Listed here are the volume per atom and formation energy of 12 crystals that contain zirconium, as obtained from PBEsol calculations run in VASP 6.6.1.

| crystal | structure | volume per atom (Å³) | formation energy (eV/atom) |
|---|---|---|---|
| ZrNb2N3 | C2/m | 10.901 | -1.469 |
| ZrSiGe | F222 | 16.909 | -0.639 |
| ZrTaO4 | I4_1md | 12.248 | -3.049 |
| Zr5HfN6 | P-6m2 | 11.726 | -1.929 |
| ZrSi3O8 | P2/m | 9.025 | -2.848 |
| ZrCdH3 | Cmcm | 11.051 | -0.179 |
| Zr2Hf2CN3 | Cm | 11.804 | -1.765 |
| Zr2TiMoB8 | Pmmm | 9.245 | -0.913 |
| MgZr2N3Cl | P4/mmm | 13.538 | -1.549 |
| ZrVS4 | Pc | 17.502 | -1.075 |
| ZrMo2O8 | C2/m | 16.428 | -2.427 |
| Zr10AlGaPb6 | P-31m | 21.598 | -0.461 |

The volume per atom does not follow the formation energy in any clear way here. No crystal in the table exceeds the formation energy of ZrCdH3, which is -0.179 eV/atom, and none falls below that of ZrTaO4, which is -3.049 eV/atom.